## Point defects in crystals that contain hafnium compared by density of states near the Fermi level, maximum shift of a host atom and defect formation energy

This table gives density of states near the Fermi level, maximum shift of a host atom and defect formation energy for 11 point defects in crystals that contain hafnium. None of these values are measured. They come from r2SCAN calculations carried out in the unnamed plane-wave code.

```json
[
  {"crystal": "HfH2", "crystal structure": "I4/mmm", "defect": "Hf interstitial, cell of 25 atoms", "DOS within 0.4 eV of the Fermi level (states/eV per atom)": 0.2, "max. shift of a host atom (Å)": 1.06, "defect formation energy (eV)": 10.70},
  {"crystal": "Hf2V2SiGe", "crystal structure": "P4mm", "defect": "V interstitial, cell of 25 atoms", "DOS within 0.4 eV of the Fermi level (states/eV per atom)": 0.5, "max. shift of a host atom (Å)": 0.85, "defect formation energy (eV)": 5.03},
  {"crystal": "ZrHfBe10", "crystal structure": "P6/mmm", "defect": "Hf-on-Be antisite (site 2 of 3), cell of 36 atoms", "DOS within 0.4 eV of the Fermi level (states/eV per atom)": 0.3, "max. shift of a host atom (Å)": 0.20, "defect formation energy (eV)": 4.30},
  {"crystal": "HfRe2", "crystal structure": "P6_3/mmc", "defect": "Re vacancy (site 1 of 2), cell of 35 atoms", "DOS within 0.4 eV of the Fermi level (states/eV per atom)": 0.8, "max. shift of a host atom (Å)": 0.08, "defect formation energy (eV)": 3.45},
  {"crystal": "Hf2Ti2NbN5", "crystal structure": "R3m", "defect": "N vacancy (site 1 of 5), cell of 39 atoms", "DOS within 0.4 eV of the Fermi level (states/eV per atom)": 0.4, "max. shift of a host atom (Å)": 0.14, "defect formation energy (eV)": 3.14},
  {"crystal": "Hf2Ti4C3N3", "crystal structure": "Cm", "defect": "H interstitial, cell of 25 atoms", "DOS within 0.4 eV of the Fermi level (states/eV per atom)": 0.3, "max. shift of a host atom (Å)": 0.10, "defect formation energy (eV)": 1.47},
  {"crystal": "HfTiSi2Ge2", "crystal structure": "F222", "defect": "C interstitial, cell of 37 atoms", "DOS within 0.4 eV of the Fermi level (states/eV per atom)": 0.3, "max. shift of a host atom (Å)": 0.30, "defect formation energy (eV)": 1.40},
  {"crystal": "Hf2Ta3Nb3C8", "crystal structure": "Cm", "defect": "C vacancy (site 5 of 8), cell of 31 atoms", "DOS within 0.4 eV of the Fermi level (states/eV per atom)": 0.3, "max. shift of a host atom (Å)": 0.10, "defect formation energy (eV)": 1.22},
  {"crystal": "HfTaC2", "crystal structure": "R-3m", "defect": "Ta-on-Hf antisite, cell of 28 atoms", "DOS within 0.4 eV of the Fermi level (states/eV per atom)": 0.3, "max. shift of a host atom (Å)": 0.03, "defect formation energy (eV)": 0.97},
  {"crystal": "Hf2Au", "crystal structure": "I4/mmm", "defect": "Au vacancy, −0.75% biaxial strain in the (001) plane, cell of 26 atoms", "DOS within 0.4 eV of the Fermi level (states/eV per atom)": 0.5, "max. shift of a host atom (Å)": 0.04, "defect formation energy (eV)": 0.93},
  {"crystal": "Zr3HfCN3", "crystal structure": "Pmmm", "defect": "N-on-C antisite, cell of 32 atoms", "DOS within 0.4 eV of the Fermi level (states/eV per atom)": 0.3, "max. shift of a host atom (Å)": 0.02, "defect formation energy (eV)": -1.46}
]
```

The maximum shift of a host atom is largest for the Hf interstitial in HfH2 (1.06 Å) and smallest for the N-on-C antisite in Zr3HfCN3 (0.02 Å). Crystals with a higher defect formation energy mostly have a larger maximum shift of a host atom as well, though this is a tendency and not a strict rule.

The trend does not hold for the Re vacancy in HfRe2 and the C interstitial in HfTiSi2Ge2. The defect formation energy is 3.45 eV for the Re vacancy in HfRe2 and 1.40 eV for the C interstitial in HfTiSi2Ge2, while the maximum shift of a host atom is 0.08 Å and 0.30 Å respectively, so the maximum shift of a host atom of the Re vacancy in HfRe2 is smaller. The mean maximum shift of a host atom is 0.06 Å for the 4 crystals that contain carbon and 0.38 Å for all others. The defects are neutral, and their energies are for atoms exchanged with the pure elements.